**Point defects in crystals that contain boron: maximum atomic spin moment and gap between filled and empty levels**

Using VASP 6.6.1 at the PBE level, the maximum atomic spin moment and gap between filled and empty levels were obtained for 8 point defects in crystals that contain boron. They are listed below.

```
crystal    crystal structure                                     defect  max. spin moment of an atom (μB)  gap between filled and empty levels (eV)
Sr2MgB2O6               C2/m                                     25% Ge                              0.28                                     0.352
B4SbP3                 P-43m                P vacancy, cell of 31 atoms                              0.08                                     0.000
Ga3BAs4                P-43m           H interstitial, cell of 33 atoms                              0.27                                     0.000
AlBN2                    R3m  N vacancy (next to 1 B), cell of 27 atoms                              0.24                                     0.127
B6As                    R-3m               As vacancy, cell of 27 atoms                              0.11                                     0.000
ZrCdB2O6                 R-3                 Ge-doped, cell of 40 atoms                              0.32                                     0.539
Mg2B2O5                  P-1                                       5% N                              0.56                                     1.249
Al6GaBP8               P-42m  P vacancy (next to 1 B), cell of 31 atoms                              0.11                                     0.000
```

The gap between filled and empty levels and the maximum atomic spin moment tend to rise together. The N vacancy in AlBN2 and the H interstitial in Ga3BAs4 go against this: the N vacancy in AlBN2 has the larger gap between filled and empty levels (0.127 eV against 0.000 eV), yet its maximum atomic spin moment is smaller (0.24 μB against 0.27 μB).